## Crystals of space group I4mm: density of states near the Fermi level, mean nearest-neighbour distance and density

For 9 crystals of space group I4mm, the density of states near the Fermi level, mean nearest-neighbour distance and density were calculated with LDA using VASP 6.6.1, and the results are collected below.

| crystal | DOS within 0.2 eV of the Fermi level (states/eV per atom) | mean nearest-neighbour distance (Å) | density (g/cm³) |
|---|---|---|---|
| HfTaNbC3 | 0.307 | 2.2176 | 12.08 |
| Zr2Hf2TiN5 | 0.355 | 2.1764 | 9.93 |
| MnFe2Co2 | 1.522 | 2.3744 | 9.76 |
| TiTaNbC3 | 0.323 | 2.1513 | 9.42 |
| Ni6SbTe2 | 0.671 | 2.5004 | 9.31 |
| Ni6SbS2 | 0.780 | 2.2492 | 7.91 |
| LaRhSi3 | 0.353 | 2.5077 | 6.22 |
| Nb2VSi5Ge | 0.342 | 2.6096 | 5.92 |
| Al6CuRuMo | 0.399 | 2.4945 | 4.73 |

A larger mean nearest-neighbour distance tends to come with a lower density in this table. HfTaNbC3 does not fit this tendency. Its mean nearest-neighbour distance is larger than that of TiTaNbC3 (2.2176 Å against 2.1513 Å), yet its density is higher (12.08 g/cm³ against 9.42 g/cm³). Likewise, LaRhSi3 does not follow the pattern relative to Al6CuRuMo. Its mean nearest-neighbour distance is larger (2.5077 Å, compared with 2.4945 Å for Al6CuRuMo), and yet its density of 6.22 g/cm³ is higher than the value of 4.73 g/cm³ for Al6CuRuMo. Ni6SbTe2 and Al6CuRuMo have nearly the same mean nearest-neighbour distance (2.5004 Å and 2.4945 Å) but clearly different densities (9.31 g/cm³ and 4.73 g/cm³). The mean nearest-neighbour distance ranges from 2.1513 Å for TiTaNbC3 up to 2.6096 Å for Nb2VSi5Ge. The volumes here come from LDA, which usually makes them slightly too small and the densities slightly too large. Not every crystal here has necessarily been made. Calculations like these cannot tell which ones can be, and some exist only on paper.